For 9 crystals of space group P3m1, the minimum direct gap and minimum optical phonon frequency were calculated with the unnamed code at the PBEsol level and are given in the table.

| crystal | minimum direct gap (eV) | min. optical phonon at Γ (cm⁻¹) |
|---|---|---|
| Al2BN3 | 4.45 | 121 |
| Zn3Te2S | 0.37 | 38 |
| MgCd5Te4Se2 | 0.43 | 18 |
| Ga3AsP2 | 1.18 | 61 |
| ScAl2InN4 | 1.56 | 75 |
| Si3Ge5 | 0.19 | 51 |
| In3AsP2 | 0.15 | 42 |
| YAlInN3 | 1.91 | 106 |
| GeSiC2 | 3.69 | 202 |

For most crystals in the table, a larger minimum direct gap corresponds to a higher minimum optical phonon frequency. The trend is broken by MgCd5Te4Se2 and Si3Ge5. With 0.43 eV, MgCd5Te4Se2 has a larger minimum direct gap than Si3Ge5 with 0.19 eV, but the minimum optical phonon frequency of MgCd5Te4Se2 (18 cm⁻¹) is lower than that of Si3Ge5 (51 cm⁻¹). The minimum optical phonon frequency is highest for GeSiC2 (202 cm⁻¹) and lowest for MgCd5Te4Se2 (18 cm⁻¹).